# Results for crystals of 5 elements: Young's modulus and band gap

Below are 12 crystals of 5 elements with their Young's modulus and band gap. All values were calculated with r2SCAN using the unnamed code.

| crystal | Young's modulus (GPa) | band gap (eV) |
|---|---|---|
| Nb2V2Si4As3P (I4mm) | 260 | 0.00 |
| BaCaTiRuO6 (Pmmm) | 228 | 0.00 |
| Ta2V2Si4As3P (I4mm) | 269 | 0.00 |
| In2Cu2TeSeS2 (P1) | 62 | 0.00 |
| In4Cu4TeSe3S4 (P1) | 63 | 0.00 |
| Na2LiLu3Rh3Sb3 (Imm2) | 128 | 0.43 |
| Ga2InB3P3N3 (P31m) | 268 | 0.53 |
| AlGa2In3As3P3 (P31m) | 96 | 0.66 |
| Al2B4Sb2AsP3 (Cm) | 189 | 0.69 |
| BaSrCa2Sb2O (Imm2) | 61 | 1.09 |
| BaSrZrTiO6 (I-4) | 248 | 2.93 |
| BaSrTiSnO6 (I-4) | 255 | 3.49 |

The Young's modulus hardly tells Nb2V2Si4As3P and BaSrTiSnO6 apart (260 GPa against 255 GPa). The band gap does, with 0.00 eV against 3.49 eV. The band gap doesn't follow the Young's modulus in any obvious pattern across this table. The 3 crystals that contain strontium have a mean band gap of 2.50 eV, the others one of 0.26 eV.